Table 1 gives calculated values of effective electron masses for 14 crystals that contain magnesium. The calculations used PBE and were run in VASP 6.6.1. The mean atomic mass is not a calculated result. It follows directly from the chemical formula.

```
crystal,mean atomic mass (u),electron mass (mₑ)
MgCd2Te2Se (P3m1),97.2,0.10
MgZnCd8Se10 (Pm),88.9,0.07
MgCd3Se2S2 (P-42m),72.9,0.13
Mg2Zn3Hg3S8 (P3m1),68.9,0.12
Mg2Cd2TeS3 (P3m1),62.2,0.14
MgMn2Se3 (Cmcm),61.8,0.80
Mg6Te2SeS3 (P3m1),48.0,0.23
Mg7HgSe2S6 (Cm),45.1,0.25
MgZn4O5 (I-4m2),36.6,0.19
MgZnGeO4 (I2_12_12_1),32.3,0.31
MgZnO2 (Pmn2_1),30.4,0.27
Mg6Al3BS12 (Pm),28.3,2.34
MgAlGaO4 (Imma),26.4,0.32
Mg4As2O9 (P-3c1),26.1,0.37
```

Mg6Al3BS12 shows the largest effective electron mass in the table, with 2.34 mₑ. MgZnCd8Se10 lies at the other end, with 0.07 mₑ. Crystals with a larger effective electron mass tend to have a lower mean atomic mass. The trend does not hold for MgMn2Se3 relative to MgZnO2. The effective electron mass is larger for MgMn2Se3 (0.80 mₑ) than for MgZnO2 (0.27 mₑ). The mean atomic mass of MgMn2Se3 (61.8 u) is nonetheless higher than that of MgZnO2 (30.4 u).